### Films that contain hydrogen: calculated band gap and surface energy

Table 1 gives calculated values of band gap and surface energy for 17 films that contain hydrogen. The calculations used PBEsol and were run in VASP 6.6.1.

```
crystal	crystal structure	film	band gap (eV)	surface energy (J/m²)
MgZnHF3(110)	Cmcm	9.0 Å	5.2	0.574
Mg3H2Cl4(100)	I4/mmm	3.6 Å	4.3	0.294
NaH(001)	rock salt	21.6 Å	3.3	0.235
AlH3(010)	Pnnm	3.7 Å	3.1	0.502
YbH2(110)	Pnma	4.4 Å	2.9	0.965
LiH(110)	rock salt	18.3 Å	2.7	0.813
BaH2(100)	Pnma	16.6 Å	2.5	0.437
Cs3HF2(001)	Immm	19.2 Å	2.2	0.268
BaAlAgH6(110)	F-43m	8.1 Å	1.0	0.353
SrAlGeH(11-20)	P3m1	8.5 Å	0.5	0.976
SrCdSnH2(11-20)	P3m1	9.5 Å	0.5	0.599
BaTlSiH(11-20)	P3m1	9.0 Å	0.4	0.705
Y2H2C(11-20)	P-3m1	5.4 Å	0.0	1.734
HfH2(100)	I4/mmm	5.2 Å	0.0	2.150
ScH2(110)	fluorite	8.4 Å	0.0	1.438
TiH2(111)	fluorite	10.1 Å	0.0	1.537
SrAlSnH(11-20)	P3m1	6.7 Å	0.0	0.855
```

- At 2.150 J/m², the surface energy of HfH2(100) is the highest in the set. At 0.235 J/m², that of NaH(001) is the lowest.
- Where the band gap is larger, the surface energy is usually lower.
- One exception concerns MgZnHF3(110) and Cs3HF2(001). Of the two, MgZnHF3(110) has the larger band gap, at 5.2 eV compared with 2.2 eV. Its surface energy of 0.574 J/m² is nevertheless higher than the 0.268 J/m² found for Cs3HF2(001).